Computed density, volume per atom and minimum optical phonon frequency for crystals that contain selenium

Listed below are the density, volume per atom and minimum optical phonon frequency of 11 crystals that contain selenium, as calculated with MACE-MPA-0 using MACE.

| crystal | structure | density (g/cm³) | volume per atom (Å³) | min. optical phonon at Γ (cm⁻¹) |
|---|---|---|---|---|
| Zn3HgSe2S2 | P3m1 | 5.435 | 23.6 | 31.44 |
| CdCu2SiSe4 | Ama2 | 5.121 | 23.6 | -80.60 |
| ZrSn3Se2S6 | Cm | 4.389 | 25.1 | 49.32 |
| ZnCdTeSe | P3m1 | 5.338 | 29.9 | 41.12 |
| TaSbSe4 | Cmmm | 6.252 | 27.4 | -74.50 |
| NbSnPb2Se6 | P4/mmm | 6.410 | 28.5 | -110.25 |
| Mg3PbTe2Se2 | Cm | 4.405 | 32.7 | 25.69 |
| TaNbSe5 | Cm | 4.660 | 34.0 | -42.89 |
| K2FeCoSe4 | C2 | 3.932 | 26.9 | 42.74 |
| FeH2SeO5 | C2/c | 3.417 | 11.7 | 52.90 |
| Sn2TeSe | P4/mmm | 6.092 | 30.3 | -69.64 |

Of the crystals listed, NbSnPb2Se6 has the highest density (6.410 g/cm³) and FeH2SeO5 the lowest density (3.417 g/cm³). The minimum optical phonon frequencies and densities in the table are broadly anticorrelated: crystals with a higher minimum optical phonon frequency mostly show a lower density.

Counter to this tendency, the density of Zn3HgSe2S2 (5.435 g/cm³) is higher than that of CdCu2SiSe4 (5.121 g/cm³), even though the minimum optical phonon frequency of Zn3HgSe2S2 is higher (31.44 cm⁻¹ vs -80.60 cm⁻¹). The tendency is also not followed by ZnCdTeSe and Mg3PbTe2Se2. A higher minimum optical phonon frequency is computed for ZnCdTeSe (41.12 cm⁻¹) than for Mg3PbTe2Se2 (25.69 cm⁻¹), whereas the density of ZnCdTeSe, 5.338 g/cm³, is higher than that of Mg3PbTe2Se2, 4.405 g/cm³. In the table of phonon frequencies, negative values denote imaginary frequencies, which indicate that the structure is not stable in this form.